# Table of formation energy, volume per atom and density for crystals of space group Amm2

This table gives calculated formation energy, volume per atom and density for 7 crystals of space group Amm2. The method is PBEsol, and the calculations were done in VASP 6.6.1.

| crystal | formation energy (eV/atom) | volume per atom (Å³) | density (g/cm³) |
|---|---|---|---|
| Li4Fe4As3P | -0.5377 | 13.79 | 5.086 |
| ZrHfCo4Si2Ge2 | -0.6975 | 13.56 | 8.657 |
| SrCaRu2O6 | -1.8977 | 11.41 | 6.199 |
| Li3La3Si4 | -0.2566 | 22.08 | 4.135 |
| Cd4Te2SeS | -0.4565 | 30.18 | 5.611 |
| Mg5Al3 | 0.0178 | 19.74 | 2.130 |
| CaCdPtSn | -0.6986 | 21.92 | 8.830 |

Crystals with a higher density tend to have a lower formation energy. Compare ZrHfCo4Si2Ge2 with SrCaRu2O6. With 8.657 g/cm³ against 6.199 g/cm³, ZrHfCo4Si2Ge2 has the higher density. Its formation energy, however, is higher, at -0.6975 eV/atom against -1.8977 eV/atom.